Listed below are the density and lattice parameter a of 9 crystals of space group P4_2/nmc, each computed at the rVV10 level with the unnamed plane-wave code.

```
crystal  density (g/cm³)  a (Å)
ZrSe2                5.5   4.68
ZnI2                 4.9   4.20
PbS2                 5.6   4.20
SiS2                 2.4   3.40
SnS2                 3.8   3.83
CdI2                 4.9   4.43
MgI2                 3.9   4.35
CuI2                 5.4   4.02
GeS2                 3.3   3.54
```

On the whole, the density and the lattice parameter a rose together: crystals whose density was higher mostly also had a larger lattice parameter a. For CuI2 and MgI2, the relation was reversed: CuI2 had the higher density (5.4 g/cm³, compared with 3.9 g/cm³), yet its lattice parameter a (4.02 Å) was smaller than that of MgI2 (4.35 Å). Another exception concerned PbS2 and CdI2. The density of PbS2, 5.6 g/cm³, was higher than the 4.9 g/cm³ of CdI2, whereas its lattice parameter a, 4.20 Å, was smaller than the 4.43 Å found for CdI2.